# Crystals that contain manganese, computed maximum atomic spin moment, density and volume per atom

Calculated maximum atomic spin moment, density and volume per atom for 12 crystals that contain manganese follow. Method: r2SCAN+rVV10, program: VASP 6.6.1.

| crystal | structure | max. spin moment of an atom (μB) | density (g/cm³) | volume per atom (Å³) |
|---|---|---|---|---|
| MnI2 | CdI2 type | 4.48 | 5.1 | 33.7 |
| Mn3ZnTe4 | P-43m | 4.44 | 5.0 | 30.9 |
| MnSb2S4 | C2/m | 4.39 | 4.3 | 23.5 |
| MnPS4 | C2/m | 3.85 | 2.9 | 20.6 |
| CaMn2AsP | P3m1 | 4.06 | 4.2 | 20.3 |
| MnSb2F12 | P-1 | 4.62 | 4.5 | 13.1 |
| MnBiO3 | R3m | 3.78 | 8.3 | 12.4 |
| MnNi6Sn | P4/mmm | 3.62 | 9.3 | 11.8 |
| MnCo3 | Cu3Au type | 3.52 | 8.3 | 11.6 |
| MnBiO3 | cubic perovskite | 3.61 | 9.0 | 11.5 |
| MnFeCo3Ni3 | P4mm | 3.58 | 8.7 | 11.1 |
| MnB2 | P6/mmm | 3.02 | 5.4 | 7.9 |

The table shows a tendency for volume per atom to follow maximum atomic spin moment. Crystals with a larger maximum atomic spin moment mostly have a larger volume per atom. MnSb2F12 and MnSb2S4 break the pattern. Maximum atomic spin moment: 4.62 μB for MnSb2F12, 4.39 μB for MnSb2S4. Volume per atom: 13.1 Å³ for MnSb2F12, 23.5 Å³ for MnSb2S4, so the volume per atom of MnSb2F12 is smaller. The largest maximum atomic spin moment in the table belongs to MnSb2F12 (4.62 μB), the smallest to MnB2 (3.02 μB).